Crystals that contain caesium and their calculated Young's modulus, elastic constant C12 and transverse speed of sound

The following table holds calculated values. It gives the Young's modulus, elastic constant C12 and transverse speed of sound for 15 crystals that contain caesium. The calculations used PET-OMat-S+D3(BJ) in UPET. The column for mean atomic mass needs no calculation. It is taken from the chemical formula.

<table>
<tr><th>crystal</th><th>structure</th><th>Young's modulus (GPa)</th><th>C12 (GPa)</th><th>transverse speed of sound (km/s)</th><th>mean atomic mass (u)</th></tr>
<tr><td>CsZnP</td><td>P-6m2</td><td>53</td><td>31.1</td><td>2.15</td><td>76.4</td></tr>
<tr><td>CsZnAs</td><td>P-6m2</td><td>48</td><td>28.2</td><td>1.96</td><td>91.1</td></tr>
<tr><td>CsZnSb</td><td>P-6m2</td><td>43</td><td>19.0</td><td>1.89</td><td>106.7</td></tr>
<tr><td>CsCdP</td><td>P4/nmm</td><td>40</td><td>13.3</td><td>1.76</td><td>92.1</td></tr>
<tr><td>Cs2NaAlCl6</td><td>Fm-3m</td><td>36</td><td>14.9</td><td>2.10</td><td>52.8</td></tr>
<tr><td>Cs2NaScCl6</td><td>Fm-3m</td><td>34</td><td>12.3</td><td>2.09</td><td>54.6</td></tr>
<tr><td>CsPt2Te3</td><td>R-3m</td><td>33</td><td>22.6</td><td>1.30</td><td>151.0</td></tr>
<tr><td>Cs2NaInCl6</td><td>Fm-3m</td><td>33</td><td>11.7</td><td>1.95</td><td>61.6</td></tr>
<tr><td>CsF</td><td>rock salt</td><td>28</td><td>12.0</td><td>1.53</td><td>76.0</td></tr>
<tr><td>CsRbMgSe2</td><td>P-4m2</td><td>26</td><td>24.7</td><td>1.59</td><td>80.1</td></tr>
<tr><td>Cs2GePbI6</td><td>Fm-3m</td><td>25</td><td>6.9</td><td>1.43</td><td>130.7</td></tr>
<tr><td>CsNaPb2Br6</td><td>P4/mmm</td><td>22</td><td>7.2</td><td>1.44</td><td>105.0</td></tr>
<tr><td>Cs5Sr2Sb3</td><td>I4/mmm</td><td>22</td><td>11.8</td><td>1.43</td><td>120.5</td></tr>
<tr><td>Cs5Sr2Bi3</td><td>I4/mmm</td><td>19</td><td>9.3</td><td>1.25</td><td>146.7</td></tr>
<tr><td>Cs4CdAsP</td><td>R3m</td><td>17</td><td>9.1</td><td>1.29</td><td>107.1</td></tr>
</table>

No crystal in the table has a Young's modulus above that of CsZnP, which is 53 GPa. None has a Young's modulus below that of Cs4CdAsP, which is 17 GPa. Where the Young's modulus is higher, the transverse speed of sound is usually higher too. CsZnSb and Cs2NaScCl6 form an exception. CsZnSb has the higher Young's modulus of the two, with 43 GPa against 34 GPa. Its transverse speed of sound, however, is lower, with 1.89 km/s against 2.09 km/s. Likewise, CsPt2Te3 has a higher Young's modulus than CsNaPb2Br6, with 33 GPa against 22 GPa. Despite this, the transverse speed of sound of CsPt2Te3 is lower than that of CsNaPb2Br6, with 1.30 km/s against 1.44 km/s. Consider the 3 crystals that contain zinc. Their Young's modulus has a mean of 48 GPa. The other crystals have a mean Young's modulus of 28 GPa. In the series CsZnP 53 GPa, CsZnAs 48 GPa, CsZnSb 43 GPa, one element is replaced by the next one down its group. The Young's modulus decreases with each step.

A calculated result does not prove that a crystal can be made. Some of these crystals exist only on paper.